### Calculated density, mean nearest-neighbour distance and maximum atomic spin moment for crystals that contain copper

Calculated values only: density, mean nearest-neighbour distance and maximum atomic spin moment of 6 crystals that contain copper, obtained with VASP at the r2SCAN+rVV10 level. Mean atomic mass follows from the chemical formula alone and is given for comparison.

```
crystal,structure,density (g/cm³),mean atomic mass (u),mean nearest-neighbour distance (Å),max. spin moment of an atom (μB)
TiCu,CsCl type,6.5,55.71,2.6478,0.7
TiCu7,Fm-3m,8.4,61.59,2.5789,0.7
CuBr2,CdI2 type,5.3,74.45,2.5622,0.5
CoCu,WC type,9.1,61.24,2.4670,1.9
CuCl2,C2/m,3.5,44.82,2.2798,0.6
CuO2,Fmmm,4.4,31.85,1.8015,0.4
```

Between CuO2 (0.4 μB) and CoCu (1.9 μB) lies the whole spread of maximum atomic spin moment in this table. Broadly, where the density is higher, the maximum atomic spin moment is larger too. CuBr2 and CuCl2 go against this: CuBr2 has the higher density (5.3 g/cm³ against 3.5 g/cm³), yet its maximum atomic spin moment is smaller, 0.5 μB against 0.6 μB.